Below are 11 crystals that contain indium with their bulk modulus, density and maximum zone-centre phonon frequency without LO shift, as calculated in VASP with PBE.

| crystal | bulk modulus (GPa) | density (g/cm³) | max. phonon at Γ, no LO shift (cm⁻¹) |
|---|---|---|---|
| Ga2InN3 (Immm) | 184.37 | 7.508 | 548.55 |
| Sc2Al3In3N8 (Cmm2) | 149.06 | 4.822 | 674.75 |
| InBAs2 (P-4m2) | 73.91 | 5.478 | 558.31 |
| In4As2PN (Pm) | 60.28 | 5.452 | 458.58 |
| AlGaIn2Se6 (P-6m2) | 56.79 | 5.219 | 330.61 |
| Ga2In3As5 (Cm) | 52.44 | 5.248 | 238.76 |
| In4As3P (Pmm2) | 50.94 | 5.149 | 287.57 |
| InTlAsP (Pmm2) | 46.96 | 6.056 | 275.13 |
| In4SbAs2P (Pm) | 46.94 | 5.200 | 280.57 |
| Na2InAgP2 (P-4m2) | 41.74 | 4.192 | 269.85 |
| InCuTe2 (P3m1) | 39.91 | 5.755 | 180.80 |

On the whole, the bulk modulus and the maximum zone-centre phonon frequency without LO shift go up together: a higher bulk modulus tends to come with a higher maximum zone-centre phonon frequency without LO shift. Ga2In3As5 and In4SbAs2P do not follow this. The bulk modulus of Ga2In3As5 is higher (52.44 GPa versus 46.94 GPa), but its maximum zone-centre phonon frequency without LO shift of 238.76 cm⁻¹ is lower than the 280.57 cm⁻¹ of In4SbAs2P.